Table of Young's modulus and transverse speed of sound for crystals of two elements

Listed are 15 crystals of two elements with their Young's modulus and transverse speed of sound, all calculated with PBEsol as implemented in VASP 6.6.1.

| crystal | Young's modulus (GPa) | transverse speed of sound (km/s) |
|---|---|---|
| SO3 (R-3c) | 456.8 | 7.0 |
| Fe3N4 (Fd-3m) | 279.3 | 4.1 |
| TiO2 (I4_1/amd) | 155.8 | 3.8 |
| TcSi (P2_13) | 296.4 | 3.8 |
| NiSi (Pnma) | 219.8 | 3.7 |
| RuC2 (Pmmn) | 249.2 | 3.6 |
| CoSe2 (Pa-3) | 201.8 | 3.3 |
| TiS2 (Fd-3m) | 78.6 | 3.1 |
| ZnS (wurtzite) | 88.7 | 2.8 |
| SrPd5 (P6/mmm) | 146.5 | 2.4 |
| Zr3Pd5 (P4/mmm) | 135.0 | 2.3 |
| PdPt (P4/mmm) | 194.1 | 2.0 |
| ThNi2 (cubic Laves) | 124.0 | 1.9 |
| CdTe (P3_121) | 46.2 | 1.6 |
| RhPb (R-3m) | 95.2 | 1.6 |

Averaged over the 3 crystals that contain sulfur, the transverse speed of sound is 4.3 km/s, compared with 2.8 km/s for the rest. In general, the transverse speed of sound is higher where the Young's modulus is higher. PdPt and TiS2 go against this tendency: PdPt has the higher Young's modulus (194.1 GPa against 78.6 GPa), yet its transverse speed of sound is lower (2.0 km/s against 3.1 km/s). The same deviation occurs for RuC2 and TiO2. With a Young's modulus of 249.2 GPa against 155.8 GPa, RuC2 has the higher Young's modulus, while its transverse speed of sound (3.6 km/s) is lower than that of TiO2 (3.8 km/s).